## Electron affinity, minimum direct gap and ionisation energy for a set of films with (110) faces

I calculated the electron affinity, minimum direct gap and ionisation energy of 19 films with (110) faces with LAK in VASP, and the results are in the table below. The structures used here come from an earlier relaxation with PBE, not with the method used for these values.

| crystal | crystal structure | film | electron affinity (eV) | minimum direct gap (eV) | ionisation energy (eV) |
|---|---|---|---|---|---|
| NaCl(110) | – | 8 Å, Na at the surface | 1.7 | 5.1 | 6.778 |
| Y2Si2O7(110) | – | 11 Å, O at the surface | 2.1 | 4.6 | 6.675 |
| NbNO(110) | I4_1md | 5.6 Å | 4.4 | 2.3 | 6.643 |
| Cd3Se2S(110) | Cmc2_1 | 12.7 Å | 4.3 | 1.9 | 6.243 |
| GaN(110) | zinc blende | 6.4 Å | 4.1 | 2.1 | 6.028 |
| InAgSe2(110) | I-42d | 6.6 Å | 4.2 | 1.8 | 5.933 |
| LiSi2N3(110) | Cmc2_1 | 13.8 Å | 1.5 | 4.5 | 5.814 |
| GaP(110) | zinc blende | 5.8 Å | 4.8 | 1.3 | 5.776 |
| AlAs(110) | zinc blende | 12.2 Å | 4.1 | 2.2 | 5.681 |
| InP(110) | zinc blende | 10.5 Å | 3.9 | 1.7 | 5.593 |
| HgSe(110) | zinc blende | 20.0 Å | 5.3 | 0.2 | 5.537 |
| SiC(110) | zinc blende | 20.1 Å, H-capped | 3.0 | 2.4 | 5.338 |
| HfSiTe4(110) | Cmc2_1 | 3.8 Å | 3.5 | 1.8 | 5.235 |
| Na2HgO2(110) | – | 7 Å, Hg at the surface | 2.8 | 2.4 | 5.113 |
| MgO(110) | rock salt | 9.0 Å | 2.5 | 2.5 | 4.971 |
| MgSe(110) | rock salt | 5.8 Å | 4.1 | 0.8 | 4.806 |
| PbS(110) | rock salt | 10.6 Å | 4.1 | 0.5 | 4.527 |
| Na6HgPb2O6(110) | – | 7 Å, Pb at the surface | 3.1 | 1.4 | 4.502 |
| NaLaO2(110) | I4_1/amd | 10.2 Å | 1.5 | 2.3 | 3.748 |

- The minimum direct gap ranges from 0.2 eV for HgSe(110) to 5.1 eV for NaCl(110).
- Crystals with a larger minimum direct gap mostly have a smaller electron affinity.
- NbNO(110) and Na6HgPb2O6(110) go against this. The minimum direct gap of NbNO(110) is larger (2.3 eV against 1.4 eV), but its electron affinity is larger than that of Na6HgPb2O6(110) (4.4 eV against 3.1 eV).
- If you separate the 4 crystals that contain silicon from the others, the mean minimum direct gap comes to 3.3 eV for them and 1.9 eV for the rest.